Calculated basal-plane phonon-limited hole mobility at 300 K, lattice parameter a and c-axis phonon-limited electron mobility at 300 K for crystals of space group I4/mmm

In this example, VASP and r2SCAN were used to calculate the basal-plane phonon-limited hole mobility at 300 K, lattice parameter a and c-axis phonon-limited electron mobility at 300 K for 7 crystals of space group I4/mmm, and the results are collected in the table below. The mobility also draws on other calculations: HSE06 bands from VASP, and GGA electron–phonon couplings from Quantum ESPRESSO.

```
crystal,basal-plane phonon-limited hole mobility at 300 K (cm²/(V s)),a (Å),c-axis phonon-limited electron mobility at 300 K (cm²/(V s))
InO,8,3.92,1150.8
BaMg2As2,21,4.33,109.5
BaMg2P2,24,4.23,104.6
BaMg2Sb2,11,4.57,55.2
Hf2N2O,112,3.98,2.5
Zr2N2O,108,4.01,2.0
Ti2N2O,201,3.77,1.8
```

Next, compare c-axis phonon-limited electron mobility at 300 K and basal-plane phonon-limited hole mobility at 300 K. In this table, a higher c-axis phonon-limited electron mobility at 300 K usually goes along with a lower basal-plane phonon-limited hole mobility at 300 K. Not every pair follows it. Compare BaMg2As2 and BaMg2Sb2: the c-axis phonon-limited electron mobility at 300 K of BaMg2As2 is 109.5 cm²/(V s), that of BaMg2Sb2 is 55.2 cm²/(V s), but for the basal-plane phonon-limited hole mobility at 300 K we find 21 cm²/(V s) for BaMg2As2 and 11 cm²/(V s) for BaMg2Sb2, so the basal-plane phonon-limited hole mobility at 300 K of BaMg2As2 is higher. Of the crystals listed, 3 contain nitrogen. Their mean basal-plane phonon-limited hole mobility at 300 K is 140 cm²/(V s), while the others have a mean of 16 cm²/(V s).